The distance to the site's neighbours and change in volume per atom of point defects in crystals that contain selenium

Here are 12 point defects in crystals that contain selenium, each with its distance to the site's neighbours and change in volume per atom as calculated using PBE+D3(BJ) in VASP 6.6.1.

```
crystal     crystal structure                                                              defect  mean distance to neighbours (Å)  change in volume (%)
Sb2Te2Se                 R-3m                                                               25% I                            3.206                   2.9
WSeS                     P3m1                                                            8.33% Bi                            2.864                   1.7
In4TeSe2S                P3m1                                          Br-doped, cell of 32 atoms                            2.848                   0.9
Hf3Se5S                  P3m1                                          Sn-doped, cell of 36 atoms                            2.670                   0.5
GaInSe2                   R3m  Br-doped, +2% biaxial strain in the (0001) plane, cell of 28 atoms                            2.729                   0.4
Ga3InSe2S2               P3m1                                                              25% Br                            2.762                   0.3
Hf4Se7S                    Cm                                          Sb-doped, cell of 24 atoms                            2.930                   0.1
Pt2SnSe6                 C2/m                                          Cl-doped, cell of 27 atoms                            2.595                  -0.2
WMoSeS3                  P3m1                                                             4.17% P                            2.421                  -0.5
Pt3TeSe5                 P3m1                                                                5% P                            2.436                  -0.8
Mo4SeS7                  P3m1                                                             3.57% N                            2.008                  -0.9
PtSnSe3S                   Pm                                                            12.5% Al                            2.548                  -1.6
```

As a loose trend, the distance to the site's neighbours is larger in those crystals whose change in volume per atom is larger. The trend is not without exceptions. The change in volume per atom of Sn-doped Hf3Se5S is larger than that of Sb-doped Hf4Se7S, 0.5 % compared with 0.1 %, but the distance to the site's neighbours of Sn-doped Hf3Se5S is smaller: 2.670 Å against 2.930 Å. Of all the crystals here, Sb2Te2Se with 25% I has the largest distance to the site's neighbours, at 3.206 Å, and Mo4SeS7 with 3.57% N the smallest distance to the site's neighbours, at 2.008 Å.